## Table of volume per atom, band gap and density for crystals of space group P6_3/mmc

Below are 8 crystals of space group P6_3/mmc. For each one, VASP 6.6.1 calculations at the SCAN+rVV10 level give the volume per atom, band gap and density shown.

\begin{tabular}{lrrr}
\hline
crystal & volume per atom (Å³) & band gap (eV) & density (g/cm³) \\
\hline
BN & 8.8 & 4.7 & 2.4 \\
MoC & 10.4 & 0.0 & 8.7 \\
Ti3Ag & 16.7 & 0.0 & 6.2 \\
TiAg3 & 16.9 & 0.0 & 9.1 \\
YN & 17.0 & 1.1 & 5.0 \\
LaN & 21.2 & 0.6 & 6.0 \\
BaO & 24.5 & 2.4 & 5.2 \\
CdSe & 27.1 & 0.6 & 5.9 \\
\hline
\end{tabular}

Split the table into the 3 crystals that contain nitrogen and the rest. The mean band gap is 2.1 eV in the first group and 0.6 eV in the second. As the density rises, the band gap tends to fall. The tendency breaks for BaO and YN. With 5.2 g/cm³ against 5.0 g/cm³, the density of BaO is higher, yet its band gap (2.4 eV) is larger than that of YN (1.1 eV).